Minimum direct gap and mean nearest-neighbour distance for a set of films that contain chlorine

Each row of the table below is one of 14 films that contain chlorine. The columns give the minimum direct gap and mean nearest-neighbour distance, which we calculated with r2SCAN in VASP.

| crystal | crystal structure | film | minimum direct gap (eV) | mean nearest-neighbour distance (Å) |
|---|---|---|---|---|
| CsCl(110) | CsCl type | 5.6 Å | 5.12 | 3.50 |
| Rb2ICl(110) | P4/mmm | 5.8 Å | 4.46 | 3.39 |
| KCl(110) | rock salt | 13.3 Å | 5.15 | 3.09 |
| CsAgCl2(001) | Cmcm | 11.1 Å | 3.27 | 2.79 |
| NaCl(001) | rock salt | 11.2 Å | 5.95 | 2.78 |
| AgCl(001) | rock salt | 13.6 Å | 2.79 | 2.75 |
| Na2AgCl3(001) | – | 8 Å, Na at the surface | 4.11 | 2.72 |
| CaCl2(010) | Pnnm | 16.0 Å | 5.96 | 2.71 |
| YTeCl(11-20) | P6_3mc | 4.2 Å | 2.30 | 2.70 |
| Mg2PCl(11-20) | P-6m2 | 9.0 Å | 2.39 | 2.57 |
| Cd2PCl(11-20) | P3m1 | 4.3 Å | 2.60 | 2.47 |
| PbClF(11-20) | P6_3/mmc | 4.3 Å | 4.52 | 2.45 |
| CsClO4(001) | F-43m | 16.2 Å | 6.28 | 1.76 |
| KClO3(11-20) | R3m | 11.4 Å | 5.86 | 1.75 |

The largest minimum direct gap in the table belonged to CsClO4(001), with 6.28 eV, and the smallest to YTeCl(11-20), with 2.30 eV. We also compared the mean nearest-neighbour distance with the minimum direct gap, but in this table the two showed no clear relation. We compared Na2AgCl3(001) and CaCl2(010), which had nearly the same mean nearest-neighbour distance: 2.72 Å and 2.71 Å. Their minimum direct gap came out clearly different, at 4.11 eV and 5.96 eV.